We calculated the defect formation energy and maximum shift of a host atom of 18 point defects in crystals that contain aluminium with MACE-MPA-0 in MACE, and the table collects the results.

```
crystal      crystal structure                                                                      defect  defect formation energy (eV)  max. shift of a host atom (Å)
Al4SiGeS10              Pmn2_1                                            S interstitial, cell of 33 atoms                         0.552                          0.683
AlBN2                     P3m1  O interstitial, −1.6% biaxial strain in the (0001) plane, cell of 37 atoms                         0.495                          0.626
AlGa7As8                    Cm                                  As vacancy (site 2 of 6), cell of 31 atoms                         2.709                          0.619
AlIn2As2P                   Cm                        As vacancy (next to 1 Al and 3 In), cell of 35 atoms                         2.344                          0.573
Al7Sb3As4                  R3m                                  Al vacancy (site 2 of 7), cell of 41 atoms                         1.775                          0.386
Al4BAs5                    R3m                                  As vacancy (site 3 of 5), cell of 29 atoms                         2.923                          0.386
AlIn2N3                     Cm                                   N vacancy (site 3 of 6), cell of 23 atoms                         2.507                          0.343
Zn2Al3InO8                  Cm                                   O vacancy (site 8 of 8), cell of 27 atoms                         4.525                          0.339
LiAlCo4Se8               F-43m                                         Li-on-Co antisite, cell of 28 atoms                        -0.432                          0.277
AlIn3O6                     R3                                                Al vacancy, cell of 39 atoms                        10.754                          0.230
Al2GaAs3                  P3m1                                           Ga interstitial, cell of 25 atoms                         2.129                          0.183
Sc7AlN8                   Cmmm                                  Sc vacancy (site 1 of 3), cell of 31 atoms                         8.380                          0.153
AlGa2InP4                P-4m2                                         Al-on-In antisite, cell of 32 atoms                        -0.794                          0.141
Al2GaAs2P                 P3m1                                           Cu interstitial, cell of 25 atoms                         1.222                          0.118
AlGa3In2As6                 Pm                           As-on-In antisite (site 1 of 2), cell of 24 atoms                         1.308                          0.083
Hf4AlN3               P6_3/mmc                                   N vacancy (site 1 of 2), cell of 47 atoms                         3.658                          0.049
Ga3AlAs4                  P3m1                           Al-on-As antisite (site 4 of 4), cell of 32 atoms                         1.694                          0.042
AlGaIn2As4                 R3m                                         Ga-on-Al antisite, cell of 32 atoms                         0.250                          0.022
```

Sorting the crystals by defect formation energy gives no clear pattern in their maximum shift of a host atom. The maximum shift of a host atom ranges from 0.022 Å for the Ga-on-Al antisite in AlGaIn2As4 to 0.683 Å for the S interstitial in Al4SiGeS10. The defects are neutral, and their energies refer to atoms exchanged with the pure elements.